### Ionisation energy, band gap and electron affinity for a set of single layers

The ionisation energy, band gap and electron affinity given below were computed for 9 single layers at the LDA level, with GPAW used for all runs. All structures were relaxed with PBE before these calculations were carried out.

```
crystal       ionisation energy (eV)  band gap (eV)  electron affinity (eV)
SiGeSn2Se4S4                    6.33          0.362                   5.969
CaCdCl4                         8.30          3.835                   4.460
GaTe                            5.23          1.336                   3.897
MnPtS4                          6.37          0.425                   5.947
ScBiS3                          6.73          2.011                   4.720
ZrTiSnS6                        6.60          0.336                   6.263
MnCu2Br6                        5.98          0.163                   5.814
Nb2WMoS8                        6.16          0.000                   6.123
CrMoGe2Te6                      5.19          0.000                   5.140
```

Where a crystal has a larger band gap than another, its ionisation energy is in most cases higher as well. Exceptions exist, such as GaTe compared with ZrTiSnS6. The band gap of GaTe (1.336 eV) is larger than that of ZrTiSnS6 (0.336 eV), but its ionisation energy (5.23 eV) is lower than 6.60 eV. In terms of ionisation energy, CaCdCl4 comes out on top with 8.30 eV, and CrMoGe2Te6 at the bottom with 5.19 eV.